# Point defects in crystals that contain tellurium and their calculated defect formation energy and gap between filled and empty levels

This table reports calculated defect formation energy and gap between filled and empty levels for 16 point defects in crystals that contain tellurium. The calculations used PBE+D3(BJ) in GPAW 26.7.0.

| crystal | crystal structure | defect | defect formation energy (eV) | gap between filled and empty levels (eV) |
|---|---|---|---|---|
| LaGaTe3 | P3m1 | Te-on-Ga antisite, cell of 35 atoms | 1.62 | 0.09 |
| W2Mo2TeSe7 | P3m1 | W vacancy (site 2 of 2), cell of 35 atoms | 4.90 | 0.00 |
| Ga4TeSe3 | P3m1 | Ga vacancy (site 3 of 4), cell of 31 atoms | 2.47 | 0.00 |
| Bi3Sb3Te8Se | Cm | Sb-on-Bi antisite (site 2 of 3), cell of 30 atoms | 0.27 | 0.10 |
| Sb4Te5S | P1 | Sb interstitial, cell of 31 atoms | 1.42 | 0.00 |
| Hf2TeSe3 | P2_1/m | O interstitial, cell of 25 atoms | −2.07 | 0.00 |
| GaInTeSe | R3m | Te-on-In antisite, +1% biaxial strain in the (0001) plane, cell of 28 atoms | 1.86 | 0.00 |
| Mo4TeSe7 | Pm | Se vacancy (site 5 of 7), cell of 23 atoms | 3.27 | 0.19 |
| Sb2Te3 | R-3m | Sb vacancy, cell of 34 atoms | 1.61 | 0.00 |
| BiSb3Te3Se3 | R3m | Bi-on-Sb antisite (site 2 of 3), cell of 30 atoms | −0.36 | 0.04 |
| Bi6Te5Se | P3m1 | N interstitial, cell of 37 atoms | 2.50 | 0.00 |
| Ga2TeSe | R3m | Se vacancy, cell of 27 atoms | 3.17 | 0.14 |
| BiSb3Te4Se2 | R3m | Sb-on-Te antisite (site 1 of 4), cell of 30 atoms | 0.91 | 0.00 |
| MoTeS | P-3m1 | Te vacancy (site 1 of 2), cell of 35 atoms | 2.09 | 0.00 |
| Mo4TeSe3S4 | P3m1 | Se-on-S antisite (site 4 of 4), cell of 36 atoms | 0.45 | 0.00 |
| Te | C2 | O interstitial, −2% biaxial strain in the (11-20) plane, cell of 25 atoms | −0.50 | 0.08 |

The table reveals no consistent connection between gap between filled and empty levels and defect formation energy. The defect formation energy ranges from −2.07 eV for the O interstitial in Hf2TeSe3 to 4.90 eV for the W vacancy in W2Mo2TeSe7.

The defects are neutral, and their energies refer to atoms exchanged with the pure elements.